Listed here are 11 crystals that contain zinc with their effective electron mass, effective hole mass and mean nearest-neighbour distance. The values were calculated with PBEsol, using VASP.

| crystal | structure | electron mass (mₑ) | hole mass (mₑ) | mean nearest-neighbour distance (Å) |
|---|---|---|---|---|
| Zn2GaAgO4 | P2/m | 0.414 | 0.594 | 2.008 |
| Zn6TeSe4S | P3m1 | 0.091 | 0.251 | 2.427 |
| Zn3Te2Se | Imm2 | 0.084 | 0.188 | 2.508 |
| Zn2CdSe2S | I-4m2 | 0.097 | 0.230 | 2.428 |
| Zn6Se5S | Cm | 0.108 | 0.302 | 2.401 |
| Mg3Zn4O7 | Imm2 | 0.245 | 1.180 | 1.969 |
| Mg2Zn3CdTe6 | P3m1 | 0.103 | 0.301 | 2.683 |
| Zn2In2O5 | P6_3/mmc | 0.137 | 2.374 | 2.015 |
| MgZnSn2O4 | Pm | 0.434 | 0.641 | 2.060 |
| ZnGa2Te4 | I-4 | 0.332 | 0.190 | 2.635 |
| ZnNi3O4 | R-3m | 1.161 | 1.431 | 2.080 |

The mean nearest-neighbour distance ranges from 1.969 Å for Mg3Zn4O7 to 2.683 Å for Mg2Zn3CdTe6. There is a general tendency for the effective hole mass to be smaller in crystals with a larger mean nearest-neighbour distance. Compared with Zn2GaAgO4, ZnNi3O4 has the larger mean nearest-neighbour distance (2.080 Å against 2.008 Å) and yet the larger effective hole mass (1.431 mₑ against 0.594 mₑ). Another exception concerns Mg2Zn3CdTe6 and Zn3Te2Se. Of the two, Mg2Zn3CdTe6 has the larger mean nearest-neighbour distance, 2.683 Å as opposed to 2.508 Å, whereas its effective hole mass is larger: 0.301 mₑ for Mg2Zn3CdTe6 and 0.188 mₑ for Zn3Te2Se. The mean nearest-neighbour distances of Zn2GaAgO4 and Zn2In2O5, 2.008 Å and 2.015 Å, are nearly equal, whereas their effective hole masses, 0.594 mₑ and 2.374 mₑ, are distinctly apart.